Density, maximum zone-centre phonon frequency without LO shift and volume per atom of crystals that contain titanium

For 8 crystals that contain titanium, the density, maximum zone-centre phonon frequency without LO shift and volume per atom were computed at the PBE level in SIESTA 5.4.2 and are listed here. We did not compute the mean atomic mass. It was obtained from the chemical formula.

| crystal | mean atomic mass (u) | density (g/cm³) | max. phonon at Γ, no LO shift (cm⁻¹) | volume per atom (Å³) |
|---|---|---|---|---|
| SrTi2PbO6 (Fm-3m) | 49 | 6.511 | 783.65 | 12.408 |
| TiSiC2 (P6_3mc) | 25 | 3.467 | 781.74 | 11.969 |
| Hf2TiCN2 (P-3m1) | 74 | 10.783 | 625.09 | 11.419 |
| TiC (zinc blende) | 30 | 3.749 | 542.20 | 13.262 |
| SrTiO3 (cubic perovskite) | 37 | 4.976 | 519.49 | 12.246 |
| Li4TiNb3 (Im-3m) | 44 | 4.778 | 499.05 | 15.394 |
| TiZn (CsCl type) | 57 | 6.095 | 238.39 | 15.427 |
| TiRh (CsCl type) | 75 | 8.299 | 180.22 | 15.084 |

There was a general trend in the table for the volume per atom to be smaller when the maximum zone-centre phonon frequency without LO shift was higher. An exception to this was found in SrTi2PbO6 compared with Hf2TiCN2: 783.65 cm⁻¹ against 625.09 cm⁻¹ for the maximum zone-centre phonon frequency without LO shift, which is higher for SrTi2PbO6, but 12.408 Å³ against 11.419 Å³ for the volume per atom, which is larger for SrTi2PbO6. Averaged over the 3 crystals that contain carbon, the volume per atom was 12.217 Å³. For the remaining crystals the mean was 14.112 Å³. The volume per atom ranged from 11.419 Å³ for Hf2TiCN2 to 15.427 Å³ for TiZn. PBE usually gives volumes slightly larger than measured, and so densities slightly too low.